This table gives calculated values of effective electron mass, band gap, density and effective hole mass for 9 crystals of space group R3m. The calculations were done with PBE in VASP 6.6.1. As a rule, band gaps from PBE are smaller than measured band gaps.

```
crystal	electron mass (mₑ)	band gap (eV)	density (g/cm³)	hole mass (mₑ)
Al3Ga2As5	0.06	0.861	4.182	0.1
Li2ZnCdP2	0.10	0.885	4.002	0.2
Al5Sb3As2	0.09	0.471	3.923	0.2
MgCd4Se5	0.08	0.733	4.937	0.2
MgZn3CdTe5	0.08	0.831	5.063	0.2
MgZnSe2	0.13	1.544	4.072	0.3
MgAlGaO4	0.30	2.772	4.128	1.0
AlB4N5	0.51	2.795	3.398	1.0
Ag3TeS3Cl	0.25	1.105	4.692	1.0
```

Broadly speaking, where the effective electron mass is larger, the effective hole mass is larger as well. Of the crystals in the table, AlB4N5 has the largest effective electron mass, at 0.51 mₑ, and Al3Ga2As5 has the smallest, at 0.06 mₑ.